I ran PBE calculations in CP2K for 17 crystals that contain nickel, and the table below gives the densities of states near the Fermi level that came out of them. I should add that the structures used here had already been relaxed with PBEsol. Unlike the other columns, the mean atomic mass was not calculated but simply taken from the formula.

```
crystal,structure,DOS within 0.2 eV of the Fermi level (states/eV per atom),mean atomic mass (u)
Ni3Pt2Ru3,P4mm,1.29,108.7
InNi2CuBi,P3m1,0.37,100.9
NiAg2Sn,P4/nmm,0.45,98.3
Ni2Pt2SiGe3,Pm,0.35,94.2
NiPd5Ge3,Amm2,0.23,89.9
NiCu2Ru3Mo2,C222,0.97,85.1
Zr6ZnNi,Pm-3,1.27,83.9
NiCu2SnSe4,I-4,0.73,77.5
Al2Ni2CuIr,P-4m2,0.74,71.2
LuNi2B2C,I4/mmm,0.48,54.3
NiMoSi2,P2_1,0.39,52.7
NiSi,Pmmn,0.28,43.4
FeNi3Si4,R3,0.38,43.0
Al4Ni3,C2/m,0.50,40.6
CoNiSi4,P4/mmm,0.19,38.3
VNiSi4,R-3m,0.56,37.0
Al5CoNi,Cm,0.52,36.1
```

Ni3Pt2Ru3 comes out with the highest density of states near the Fermi level in the table (1.29 states/eV per atom), and CoNiSi4 with the lowest density of states near the Fermi level (0.19 states/eV per atom). The mean atomic mass and the density of states near the Fermi level do not seem to be connected in any obvious way here. Averaged over the 6 crystals that contain silicon, the density of states near the Fermi level is 0.36 states/eV per atom, compared with 0.69 states/eV per atom for the rest.